Listed below are the calculated mean nearest-neighbour distance and work function of 13 films that contain silicon. The calculations were done with PBE in GPAW.

| crystal | crystal structure | film | mean nearest-neighbour distance (Å) | work function (eV) |
|---|---|---|---|---|
| WMoSi4(100) | C2/m | 3.9 Å | 2.513 | 4.470 |
| MoSiC2(11-20) | P6_3mc | 4.7 Å | 1.883 | 4.598 |
| CoSi2(111) | – | 9 Å, Si at the surface | 2.310 | 5.142 |
| Si2C(100) | Imm2 | 4.8 Å | 1.941 | 5.193 |
| Ti2SiGe3(100) | C2 | 6.5 Å | 2.587 | 4.245 |
| Sr2ZnPdSi6(010) | Cm | 4.4 Å | 2.605 | 3.872 |
| TaW2Si6(001) | Fmmm | 13.8 Å | 2.585 | 4.378 |
| ZrHf2TaSi4(100) | – | 11 Å, Ta at the surface | 2.626 | 4.134 |
| NbWSi4(100) | C2/m | 4.0 Å | 2.534 | 4.381 |
| VW2Si2Ge(110) | – | 9 Å, V at the surface | 2.575 | 4.846 |
| HfSi(100) | NiAs type | 9.4 Å | 2.658 | 4.359 |
| CoNiSiGe(010) | Pmc2_1 | 11.8 Å | 2.290 | 4.296 |
| RhSi(001) | P2_1/c | 10.2 Å | 2.421 | 4.604 |

Looking down the table, one sees that the work function mostly runs opposite to the mean nearest-neighbour distance: crystals with a larger mean nearest-neighbour distance usually have a smaller work function. VW2Si2Ge(110) is an exception to this trend: its mean nearest-neighbour distance is larger than that of CoNiSiGe(010) (2.575 Å against 2.290 Å), yet its work function is larger (4.846 eV against 4.296 eV).